# Calculated lattice parameter a and band gap for crystals of space group P-43m that contain phosphorus

For 6 crystals of space group P-43m that contain phosphorus, the table gives the lattice parameter a and band gap as calculated with PBEsol+D3(BJ) using GPAW 26.7.0.

| crystal | a (Å) | band gap (eV) |
|---|---|---|
| Ga4As3P | 5.59 | 0.880 |
| Ga4AsP3 | 5.49 | 1.186 |
| AlGa3P4 | 5.44 | 1.489 |
| Ga4BiP3 | 5.63 | 0.000 |
| Al3GaP4 | 5.44 | 1.472 |
| Ga4SbP3 | 5.59 | 0.425 |

With one element replaced by the next in its group, the lattice parameter a grows each time: Ga4AsP3 5.49 Å, Ga4SbP3 5.59 Å, Ga4BiP3 5.63 Å. In most cases, a crystal with a larger lattice parameter a has a smaller band gap.